Listed here are 7 crystals that contain nickel together with their Debye temperature and maximum zone-centre phonon frequency without LO shift, each calculated with MACE-MPA-0 in MACE.

| crystal | structure | elastic Debye temperature (K) | max. phonon at Γ, no LO shift (cm⁻¹) |
|---|---|---|---|
| Ni3RuSi4 | Pm | 513 | 383.78 |
| Zr2TiNiSi4 | Pm | 358 | 361.84 |
| NiPdSi4 | P4/mmm | 286 | 304.19 |
| MnFeNi5Pt | Pmmm | 449 | 277.29 |
| Co3NiCu4 | C2 | 425 | 248.09 |
| FeNi3Pd2 | P4mm | 398 | 242.87 |
| FeCoNiPd | Pmmm | 447 | 234.89 |

The Debye temperature and the maximum zone-centre phonon frequency without LO shift do not appear to be related in any clear way here.